Collected below are the minimum optical phonon frequency and density of 18 crystals of space group Pm that contain oxygen, obtained from MACE-MPA-0 calculations carried out with MACE 0.3.16.

```
crystal	min. optical phonon at Γ (cm⁻¹)	density (g/cm³)
Hf2NbWO8	-143.7	8.3
Zr2HfPb3O9	-64.9	8.3
LaGd3O6	73.1	7.8
Ti2SnPb3O9	40.2	7.4
WGeO5	77.9	6.7
CdPbTe2O6	-69.8	6.6
YBiH2O4	40.4	6.2
LaYScBiO6	-59.1	6.1
HfTi2NbO8	-50.9	5.9
BaSrZr2O6	-90.8	5.5
Si2GeSnO8	152.3	5.4
ZnCdGe2O4	-71.4	5.4
Zn2Al2GaInO8	90.9	5.3
Mn3RuO8	43.7	4.8
CuSbTe2O8	-77.5	4.6
Sc2Zn2AlGaO8	97.5	4.6
Cu2H2SO	85.9	4.1
NaAgH2O2	-116.7	3.8
```

The minimum optical phonon frequency ranges from -143.7 cm⁻¹ for Hf2NbWO8 to 152.3 cm⁻¹ for Si2GeSnO8. No clear relation between density and minimum optical phonon frequency emerges from this table. In the table of phonon frequencies, a negative entry denotes an imaginary frequency. Such a mode indicates that the structure is not stable in the form considered here.